# Crystals that contain lead compared by band gaps

For 13 crystals that contain lead, the band gaps below were computed with LAK using VASP. Structures: relaxed with PBE before these calculations. The mean atomic mass is not a calculated result but follows from the formula.

\begin{tabular}{lrrr}
\hline
crystal & structure & mean atomic mass (u) & band gap (eV) \\
\hline
ZnPb2SeS2 & P3m1 & 104 & 1.171 \\
GeSn4Pb3 & Pm & 146 & 0.000 \\
MgPb2TeO6 & P4/mmm & 66 & 0.520 \\
ZrTiPb2O6 & R3m & 65 & 3.227 \\
BaRu2PbO6 & Imm2 & 64 & 0.000 \\
AuHgPb8 & C222 & 206 & 0.000 \\
PbTiO3 & cubic perovskite & 61 & 2.185 \\
AgPb2 & P6/mmm & 174 & 0.000 \\
Pb2Bi & P6/mmm & 208 & 0.000 \\
Hg4PbS5 & Imm2 & 117 & 1.008 \\
MgTa2PbN4 & I-4m2 & 81 & 0.000 \\
BaTi2PbO6 & I4mm & 54 & 2.678 \\
PbSO3 & P2\_1/m & 57 & 3.757 \\
\hline
\end{tabular}

The band gap mostly falls as the mean atomic mass rises: a higher mean atomic mass tends to come with a smaller band gap. Hg4PbS5 goes against this: its mean atomic mass is higher than that of BaRu2PbO6 (117 u against 64 u), yet its band gap is larger (1.008 eV against 0.000 eV). Mean band gap: 2.697 eV for the 3 crystals that contain titanium, 0.646 eV for the rest. Similar in mean atomic mass, at 65 u and 64 u, ZrTiPb2O6 and BaRu2PbO6 differ clearly in band gap, at 3.227 eV and 0.000 eV.